Electronic permittivity and entropy at 298 K across crystals of space group I-4m2

Using VASP 6.6.1 with PBEsol, we computed the electronic permittivity and entropy at 298 K of 12 crystals of space group I-4m2. The table summarizes the results.

| crystal | electronic relative permittivity | entropy at 298 K (J/(K·mol of atoms)) |
|---|---|---|
| MgZn2Te3 | 7.758 | 40.43 |
| BaSrCu4O4 | 6.171 | 31.76 |
| AlGa2AsP2 | 10.595 | 26.86 |
| Al3As2P | 9.120 | 25.54 |
| Al2GaAsP2 | 9.563 | 25.14 |
| Al2GaP3 | 9.036 | 22.97 |
| LaLuV2O8 | 4.396 | 21.15 |
| LuYP2O8 | 3.371 | 16.11 |
| LuScP2O8 | 3.631 | 15.42 |
| YScP2O8 | 3.605 | 15.05 |
| ZrHfSi2O8 | 4.077 | 14.80 |
| ScAl2N3 | 5.564 | 12.66 |

Crystals with a higher entropy at 298 K tend to have a higher electronic permittivity as well. Despite an entropy at 298 K of 16.11 J/(K·mol of atoms), higher than the 12.66 J/(K·mol of atoms) of ScAl2N3, LuYP2O8 has an electronic permittivity of 3.371, which is lower than the 5.564 of ScAl2N3. In this set, the electronic permittivity is highest for AlGa2AsP2 (10.595) and lowest for LuYP2O8 (3.371).